**Table of minimum direct gap, volume per atom and lattice parameter c for crystals of space group P-62m**

Calculated values of the minimum direct gap, volume per atom and lattice parameter c for 10 crystals of space group P-62m are collected in the table. The calculations used PBEsol in Quantum ESPRESSO.

```
crystal  minimum direct gap (eV)  volume per atom (Å³)  c (Å)
K5AgTe3                     1.17                 42.44  5.009
NaCaP                       1.28                 22.18  4.277
SrLiP                       1.21                 21.70  4.299
NaO                         2.28                 12.42  4.447
K5AgSe3                     1.12                 35.56  4.773
CaLiP                       1.28                 18.82  4.105
Mg2SnF6                     4.09                 13.61  5.417
KO                          2.28                 17.54  5.011
KSe                         1.21                 33.15  5.862
BaLiP                       0.70                 24.94  4.526
```

In most cases, a crystal with a larger volume per atom has a smaller minimum direct gap. Against this tendency, K5AgTe3 has a larger volume per atom than BaLiP (42.44 Å³ against 24.94 Å³) and still a larger minimum direct gap (1.17 eV against 0.70 eV). For CaLiP 1.28 eV, SrLiP 1.21 eV, BaLiP 0.70 eV, where a single element moves down its group, the minimum direct gap falls every time.